Each row of the table is one of 10 films with (110) faces, with its minimum direct gap and surface energy as obtained from LDA calculations in CP2K.

\begin{tabular}{lrrrr}
\hline
crystal & crystal structure & film & minimum direct gap (eV) & surface energy (J/m²) \\
\hline
InAs(110) & zinc blende & 10.8 Å & 0.6 & 0.64 \\
InN(110) & zinc blende & 7.1 Å & 0.7 & 1.61 \\
GaP(110) & zinc blende & 5.8 Å & 0.7 & 1.07 \\
GaSb(110) & zinc blende & 13.0 Å & 0.7 & 0.65 \\
BP(110) & zinc blende & 16.0 Å & 1.4 & 2.41 \\
BAs(110) & zinc blende & 22.0 Å & 1.5 & 1.90 \\
TiO2(110) & I4\_1/amd & 5.3 Å & 2.8 & 1.34 \\
MgO(110) & zinc blende & 6.4 Å & 2.9 & 1.66 \\
AlN(110) & zinc blende & 6.2 Å & 2.9 & 2.60 \\
ZrO2(110) & I4\_1/amd & 7.1 Å & 3.2 & 1.91 \\
\hline
\end{tabular}

Of the crystals in the table, AlN(110) has the highest surface energy, at 2.60 J/m², and InAs(110) has the lowest, at 0.64 J/m². In this table, a higher surface energy mostly goes along with a larger minimum direct gap. This does not hold for BP(110) and MgO(110). Although BP(110) has the higher surface energy of the two (2.41 J/m² against 1.66 J/m²), its minimum direct gap is smaller, at 1.4 eV against 2.9 eV. Compare BAs(110) and ZrO2(110): the surface energy is nearly equal (1.90 J/m² and 1.91 J/m²), yet the minimum direct gap differs clearly (1.5 eV and 3.2 eV).